We calculated the longitudinal speed of sound and minimum direct gap of 12 crystals of space group P-3m1 with PBEsol, using VASP, and list them in the table.

```
crystal      longitudinal speed of sound (km/s)  minimum direct gap (eV)
Ga2InN3                                    6.86                    1.257
YIn5N6                                     6.18                    0.459
MgZn2S3                                    6.15                    1.099
Rb2BaMgP2O8                                5.40                    5.430
Mg3As2                                     5.09                    0.905
BaMg2As2                                   4.76                    1.480
Mg3Sb2                                     4.17                    1.085
YbMg2Sb2                                   3.86                    1.349
CdPb2S3                                    3.75                    0.657
SrMg2Bi2                                   3.40                    0.512
Pb3TeSe2                                   3.26                    0.345
CsAu3O2                                    1.46                    1.752
```

The highest longitudinal speed of sound belongs to Ga2InN3 (6.86 km/s) and the lowest to CsAu3O2 (1.46 km/s). In this table, the longitudinal speed of sound and the minimum direct gap show no clear relation to each other.